### Calculated effective hole mass and minimum direct gap for crystals that contain scandium

Below you'll find 13 crystals that contain scandium with their effective hole mass and minimum direct gap. These are calculated values. The method was PBEsol, run in Quantum ESPRESSO. The crystal structures had been relaxed beforehand with PBE, a different method from the one used here. Mean atomic mass needs no calculation here. The formula alone gives it. Not all of these crystals are known to be makeable. Calculations of this kind cannot settle that. Some exist only on paper.

| crystal | structure | mean atomic mass (u) | hole mass (mₑ) | minimum direct gap (eV) |
|---|---|---|---|---|
| CaSc2HfO6 | R3 | 40.45 | 2.16 | 4.5 |
| Sc2InBN4 | P3m1 | 33.95 | 0.56 | 1.0 |
| LaScO3 | P3m1 | 46.37 | 1.87 | 3.6 |
| ScInPN | P3m1 | 51.19 | 0.31 | 0.9 |
| Sc2AlInN4 | P3m1 | 35.97 | 0.60 | 1.6 |
| ScTaO4 | Cmmm | 48.32 | 2.17 | 2.5 |
| Sc2GaInN4 | P3m1 | 41.31 | 0.62 | 1.3 |
| ScN | P6_3/mmc | 29.48 | 0.34 | 1.1 |
| YSc3InN5 | R3m | 40.86 | 0.40 | 1.3 |
| Sc2CdS4 | I-4 | 47.22 | 2.43 | 2.6 |
| LaScO3 | P-3m1 | 46.37 | 3.62 | 3.0 |
| YScGaN3 | P3m1 | 40.93 | 0.62 | 1.8 |
| ScBN2 | P3m1 | 20.95 | 1.09 | 2.0 |

LaScO3 (P-3m1) comes out with the largest effective hole mass, 3.62 mₑ. At the other end is ScInPN, with 0.31 mₑ. Crystals with a larger effective hole mass mostly have a larger minimum direct gap as well. It is a tendency, not a strict rule. Against this, ScTaO4 has a larger effective hole mass than LaScO3 (P3m1) (2.17 mₑ against 1.87 mₑ). Its minimum direct gap, 2.5 eV, is smaller than that of LaScO3 (P3m1), 3.6 eV. 8 crystals in the table contain nitrogen. Their mean effective hole mass is 0.57 mₑ, against 2.45 mₑ for the others.